Computed effective hole mass, bulk modulus and elastic constant C33 for crystals that contain silicon

The table we put together listed the effective hole mass, bulk modulus and elastic constant C33 of 10 crystals that contain silicon, all calculated with GFN1-xTB in tblite 0.8.0.

```
crystal          hole mass (mₑ)  bulk modulus (GPa)  C33 (GPa)
Si6Ge7Sn (R3)             0.180                  76      137.7
Si7Ge3 (R3m)              0.207                  81      151.5
Si9SnC2 (P3)              0.965                 114      214.5
Si5PbN8 (I-4)             1.681                 179      260.9
TiSi4C5 (I-4m2)           1.096                 188      269.5
Si3GeC4 (P3m1)            0.946                 194      426.0
HfSi5N8 (R-3m)            1.017                 223      430.0
Si5SnC6 (P31m)            1.059                 193      434.6
ZrSi5N8 (R-3m)            0.995                 227      440.7
TiSi5N8 (R-3m)            0.797                 238      461.1
```

We saw elastic constant C33 follow bulk modulus in the main, so that a higher bulk modulus usually went with a higher elastic constant C33. Take Si3GeC4 and Si5SnC6. Si3GeC4 had a higher bulk modulus (194 GPa vs. 193 GPa) but a lower elastic constant C33 (426.0 GPa vs. 434.6 GPa), which went against the trend. Averaged over the 3 crystals that contain germanium, the bulk modulus came to 117 GPa, and over the rest to 195 GPa.